# Point defects in crystals that contain oxygen, calculated gap between filled and empty levels and maximum atomic spin moment

The table lists the gap between filled and empty levels and maximum atomic spin moment of 7 point defects in crystals that contain oxygen, as calculated with PBEsol in VASP.

```
crystal    crystal structure                                      defect  gap between filled and empty levels (eV)  max. spin moment of an atom (μB)
NaReO4                I4_1/a                                     6.25% N                                     0.228                             0.453
SiO2                  P3_121                                    16.7% Sb                                     0.272                             0.218
Co3O4                  Fd-3m                  Zn-doped, cell of 28 atoms                                     0.102                             2.217
Ta3VO10                   Pm                                       10% N                                     0.000                             0.600
CrNiO4                  Cmcm                                      25% Nb                                     0.019                             1.279
NaSn2BiO6                 R3                  Ga-doped, cell of 30 atoms                                     0.000                             0.160
Ba4Ta2O9              P6_3/m  Ba vacancy (site 3 of 3), cell of 29 atoms                                     0.041                             0.192
```

Between gap between filled and empty levels and maximum atomic spin moment, no clear connection can be made out for these crystals.